A look at distance to the site's neighbours, density of states near the Fermi level and change in volume per atom in point defects in crystals that contain nitrogen

None of the values below were measured. The distance to the site's neighbours, density of states near the Fermi level and change in volume per atom of these 14 point defects in crystals that contain nitrogen were calculated with r2SCAN in GPAW 26.7.0.

| crystal | crystal structure | defect | mean distance to neighbours (Å) | DOS within 0.4 eV of the Fermi level (states/eV per atom) | change in volume (%) |
|---|---|---|---|---|---|
| Hf3Ti2MoN6 | Pm | 16.7% Cl | 2.58 | 0.33 | 10.76 |
| TaWN2 | P-6m2 | 25% O | 2.44 | 0.28 | 13.03 |
| MoN | P6_3mc | 12.5% Se | 2.42 | 0.41 | 8.90 |
| TaBiSN2 | P-6m2 | 25% Pb | 2.39 | 0.22 | 0.67 |
| NbCrN | P4/nmm | 25% Bi | 2.37 | 0.46 | 7.11 |
| TiNb3C2N2 | P3m1 | 16.7% Hf | 2.30 | 0.50 | 1.42 |
| ZrTiCN | R3m | 25% Sn | 2.26 | 0.31 | 3.34 |
| Zr4Ti4N5 | P-4m2 | 20% C | 2.22 | 0.55 | 1.35 |
| TaMoN2 | P-3m1 | 25% C | 2.20 | 0.31 | 1.58 |
| TaMo3N4 | P-6m2 | 25% C | 2.20 | 0.34 | 1.42 |
| ZrTiN2 | P-6m2 | 25% Ta | 2.19 | 0.35 | -1.64 |
| HfNb2Mo3N6 | P-6m2 | 16.7% C | 2.18 | 0.38 | 0.34 |
| TiN | rock salt | 12.5% Nb | 2.16 | 0.40 | 1.62 |
| Ta5NbN6 | P-62m | 16.7% C | 2.14 | 0.12 | 1.06 |

Hf3Ti2MoN6 with 16.7% Cl tops the list for distance to the site's neighbours with 2.58 Å, while Ta5NbN6 with 16.7% C comes last with 2.14 Å. As a rule, change in volume per atom and distance to the site's neighbours rise together in this table. Not every pair fits. With a change in volume per atom of 1.62 %, TiN with 12.5% Nb is ahead of TaBiSN2 with 25% Pb at 0.67 %, but its distance to the site's neighbours of 2.16 Å is smaller than the 2.39 Å of TaBiSN2 with 25% Pb.